## Point defects in crystals that contain tin: maximum gap near the Fermi level and maximum shift of a host atom

For 8 point defects in crystals that contain tin, we worked out the maximum gap near the Fermi level and maximum shift of a host atom. The method was PBE, and the program was GPAW. The table shows the values.

```
crystal     crystal structure                                                                 defect  max. gap near the Fermi level (eV)  max. shift of a host atom (Å)
Ba2TiSnO6               Fm-3m                                       O interstitial, cell of 31 atoms                               2.731                            0.5
Ba2ZrSnO6              P4/mmm                                      Ba interstitial, cell of 31 atoms                               1.296                            0.6
SnO2                 P4_2/mnm                                       H interstitial, cell of 25 atoms                               0.896                            0.3
GeSnO4                   Cmmm                                       H interstitial, cell of 25 atoms                               0.872                            0.2
HfSn2Se2S4                  –                Se-on-S antisite (site 3 of 4), sheet, cell of 27 atoms                               0.684                            0.1
Si8Ge3Sn                 P3m1                                      Li interstitial, cell of 37 atoms                               0.254                            0.1
HfSnTe4                   I-4  Hf vacancy, −1.2% biaxial strain in the (001) plane, cell of 29 atoms                               0.228                            1.0
SnC                  wurtzite                                      Sn interstitial, cell of 37 atoms                               0.203                            1.0
```

In this table, the maximum shift of a host atom and the maximum gap near the Fermi level do not seem to be related.